Values: transverse speed of sound, volume per atom and Poisson's ratio of 6 crystals that contain platinum, obtained from MACE-MPA-0 calculations run in MACE.

```
crystal            transverse speed of sound (km/s)  volume per atom (Å³)  Poisson's ratio
ScNi4Pt (Cmmm)                                  2.8                  13.9            0.306
FeCoPdPt (Pmmm)                                 2.7                  13.8            0.296
Fe3Co2Pt7 (P-4m2)                               2.5                  14.3            0.311
PtIr9 (P-6m2)                                   2.5                  14.6            0.335
NiPtMo2 (P2/m)                                  2.3                  14.5            0.364
Pd5PtSn8 (P2/m)                                 1.6                  22.1            0.375
```

The volume per atom ranges from 13.8 Å³ for FeCoPdPt to 22.1 Å³ for Pd5PtSn8. Where the Poisson's ratio is higher, the volume per atom tends to be larger too. Compare NiPtMo2 and PtIr9: the Poisson's ratio is 0.364 against 0.335, so higher for NiPtMo2, but the volume per atom of NiPtMo2, 14.5 Å³, is smaller than the 14.6 Å³ of PtIr9.